The following table summarises elastic constant C11, Poisson's ratio and formation energy for 17 crystals of space group R-3m. The values were computed in the unnamed code at the rVV10 level.

```
crystal	C11 (GPa)	Poisson's ratio	formation energy (eV/atom)
Ga2Te2Se	70.59	0.39	-0.20
Zr3TiTe8	65.56	0.32	-0.77
GeSn3I8	29.24	0.32	-0.84
SnI2	28.26	0.31	-0.88
Hf3TiTe8	69.22	0.30	-0.71
Ge3SnI8	35.77	0.30	-0.75
MgGa2Se4	78.25	0.29	-0.75
Sc2SnTe4	65.52	0.28	-0.88
PbBi2Te2S2	78.66	0.26	-0.44
Bi2Te2Se	72.22	0.26	-0.30
PbSb2Te2S2	81.81	0.26	-0.35
Sb2Te2Se	76.53	0.25	-0.18
PbAs2Te2Se2	87.32	0.25	-0.19
Ge4TeSe3	88.06	0.25	-0.21
Sc2Te2Se	80.19	0.24	-1.31
GeBiSbTe4	74.11	0.24	-0.15
Ge4Te3Se	82.49	0.24	-0.13
```

The elastic constant C11 and the Poisson's ratio tend to move in opposite directions, a higher elastic constant C11 usually being accompanied by a lower Poisson's ratio. An exception is seen for PbSb2Te2S2 and GeBiSbTe4: PbSb2Te2S2 has the higher elastic constant C11 of the two (81.81 GPa against 74.11 GPa), yet its Poisson's ratio is higher (0.26 against 0.24). A further exception is found for Ga2Te2Se and Ge3SnI8: Ga2Te2Se has the higher elastic constant C11 (70.59 GPa against 35.77 GPa), yet its Poisson's ratio is higher (0.39 against 0.30). Among the 3 crystals that contain iodine, the elastic constant C11 averages 31.09 GPa, against 76.47 GPa among the others. For Ge4TeSe3, an elastic constant C11 of 88.06 GPa is obtained, the highest in the table. The lowest, 28.26 GPa, is obtained for SnI2.